# Results for crystals of space group Cmmm that contain oxygen: mean nearest-neighbour distance and density

For 11 crystals of space group Cmmm that contain oxygen, the table shows the mean nearest-neighbour distance and density. These were obtained from MACE-MPA-0+D3(BJ) calculations in MACE. The mean atomic mass depends only on the formula, not on the calculations.

| crystal | mean nearest-neighbour distance (Å) | mean atomic mass (u) | density (g/cm³) |
|---|---|---|---|
| Ba2Cl2O | 2.84 | 72.3 | 4.214 |
| LuTaO4 | 2.02 | 70.0 | 9.115 |
| SnSiO4 | 1.84 | 35.1 | 5.803 |
| Ti2SnPb3O9 | 2.10 | 65.3 | 8.487 |
| TiSiO4 | 1.82 | 23.3 | 4.257 |
| Hf3GeO8 | 1.99 | 61.3 | 8.643 |
| Y3NbO7 | 2.11 | 42.9 | 5.212 |
| SrCaZr2O6 | 2.19 | 40.6 | 4.887 |
| Ba3ZrHf2O9 | 2.26 | 66.9 | 7.504 |
| ZrSiO4 | 1.85 | 30.6 | 4.885 |
| ZrTeO4 | 2.14 | 47.1 | 5.712 |

The mean nearest-neighbour distance ranges from 1.82 Å for TiSiO4 to 2.84 Å for Ba2Cl2O. Crystals with a larger mean nearest-neighbour distance mostly have a higher mean atomic mass as well. There are exceptions.

SrCaZr2O6 and LuTaO4 go against this tendency. The mean nearest-neighbour distance of SrCaZr2O6 is larger, 2.19 Å against 2.02 Å. Yet its mean atomic mass is lower, 40.6 u against 70.0 u. The tendency also fails for Y3NbO7 and Hf3GeO8. Of the two, Y3NbO7 has the larger mean nearest-neighbour distance, 2.11 Å against 1.99 Å. Even so, its mean atomic mass of 42.9 u is lower than the value of 61.3 u for Hf3GeO8. For Ti2SnPb3O9 and Y3NbO7, the mean nearest-neighbour distance is nearly the same, 2.10 Å against 2.11 Å. The mean atomic mass differs clearly, 65.3 u against 42.9 u.